For 18 crystals that contain hafnium we compute the density, mean nearest-neighbour distance, minimum direct gap and formation energy with PBEsol, using Quantum ESPRESSO 7.5, and collect the results in the table below.

```json
[
  {"crystal": "CaHfO2F2", "structure": "R3m", "density (g/cm³)": 6.625, "mean nearest-neighbour distance (Å)": 2.144, "minimum direct gap (eV)": 4.676, "formation energy (eV/atom)": -3.6574},
  {"crystal": "YScHf2O7", "structure": "C2", "density (g/cm³)": 6.053, "mean nearest-neighbour distance (Å)": 1.995, "minimum direct gap (eV)": 4.568, "formation energy (eV/atom)": -3.5317},
  {"crystal": "Zr3HfO8", "structure": "R-3m", "density (g/cm³)": 7.455, "mean nearest-neighbour distance (Å)": 2.184, "minimum direct gap (eV)": 3.708, "formation energy (eV/atom)": -3.5214},
  {"crystal": "Zr2HfTiO8", "structure": "I-4", "density (g/cm³)": 6.842, "mean nearest-neighbour distance (Å)": 1.977, "minimum direct gap (eV)": 3.505, "formation energy (eV/atom)": -3.4459},
  {"crystal": "Zr2HfTiO8", "structure": "P-42m", "density (g/cm³)": 6.939, "mean nearest-neighbour distance (Å)": 1.994, "minimum direct gap (eV)": 3.454, "formation energy (eV/atom)": -3.4405},
  {"crystal": "HfTiO4", "structure": "P2/c", "density (g/cm³)": 6.366, "mean nearest-neighbour distance (Å)": 1.945, "minimum direct gap (eV)": 2.955, "formation energy (eV/atom)": -3.3713},
  {"crystal": "HfTiO4", "structure": "P-42_1m", "density (g/cm³)": 7.054, "mean nearest-neighbour distance (Å)": 1.969, "minimum direct gap (eV)": 2.490, "formation energy (eV/atom)": -3.3536},
  {"crystal": "HfTiO4", "structure": "Cmmm", "density (g/cm³)": 7.053, "mean nearest-neighbour distance (Å)": 1.982, "minimum direct gap (eV)": 2.256, "formation energy (eV/atom)": -3.3397},
  {"crystal": "HfTiO4", "structure": "I4_1/amd", "density (g/cm³)": 6.672, "mean nearest-neighbour distance (Å)": 1.846, "minimum direct gap (eV)": 3.636, "formation energy (eV/atom)": -3.3021},
  {"crystal": "ZrHf2SiO8", "structure": "Cmmm", "density (g/cm³)": 7.435, "mean nearest-neighbour distance (Å)": 1.920, "minimum direct gap (eV)": 2.626, "formation energy (eV/atom)": -3.2688},
  {"crystal": "Ba2HfO4", "structure": "I4/mmm", "density (g/cm³)": 7.501, "mean nearest-neighbour distance (Å)": 2.235, "minimum direct gap (eV)": 3.570, "formation energy (eV/atom)": -3.2498},
  {"crystal": "ZrHf2GeO8", "structure": "Pmm2", "density (g/cm³)": 8.354, "mean nearest-neighbour distance (Å)": 2.004, "minimum direct gap (eV)": 1.138, "formation energy (eV/atom)": -2.9814},
  {"crystal": "Zr2HfPb3O9", "structure": "Pm", "density (g/cm³)": 8.685, "mean nearest-neighbour distance (Å)": 2.095, "minimum direct gap (eV)": 2.833, "formation energy (eV/atom)": -2.5786},
  {"crystal": "ZrHfPb2O6", "structure": "I4/m", "density (g/cm³)": 9.397, "mean nearest-neighbour distance (Å)": 2.184, "minimum direct gap (eV)": 2.229, "formation energy (eV/atom)": -2.5619},
  {"crystal": "BaHfGe2O7", "structure": "Imma", "density (g/cm³)": 7.411, "mean nearest-neighbour distance (Å)": 1.981, "minimum direct gap (eV)": 2.170, "formation energy (eV/atom)": -2.3730},
  {"crystal": "Cs4HfPbCl12", "structure": "R-3m", "density (g/cm³)": 3.985, "mean nearest-neighbour distance (Å)": 2.753, "minimum direct gap (eV)": 1.650, "formation energy (eV/atom)": -1.7695},
  {"crystal": "HfTiS4", "structure": "P2_1/m", "density (g/cm³)": 5.412, "mean nearest-neighbour distance (Å)": 2.466, "minimum direct gap (eV)": 0.607, "formation energy (eV/atom)": -1.4231},
  {"crystal": "CsHfCu3Se4", "structure": "P-43m", "density (g/cm³)": 5.380, "mean nearest-neighbour distance (Å)": 2.576, "minimum direct gap (eV)": 1.207, "formation energy (eV/atom)": -0.4857}
]
```

A higher formation energy tends to go with a smaller minimum direct gap in this table. One exception concerns Ba2HfO4 and HfTiO4 (P-42_1m): Ba2HfO4 has the higher formation energy, −3.2498 eV/atom compared with −3.3536 eV/atom, but its minimum direct gap, 3.570 eV, is larger than the 2.490 eV of HfTiO4 (P-42_1m). A mean formation energy of −3.1985 eV/atom characterizes the 15 crystals that contain oxygen, compared with −1.2261 eV/atom for the others. The formation energy spans a range from −3.6574 eV/atom for CaHfO2F2 to −0.4857 eV/atom for CsHfCu3Se4.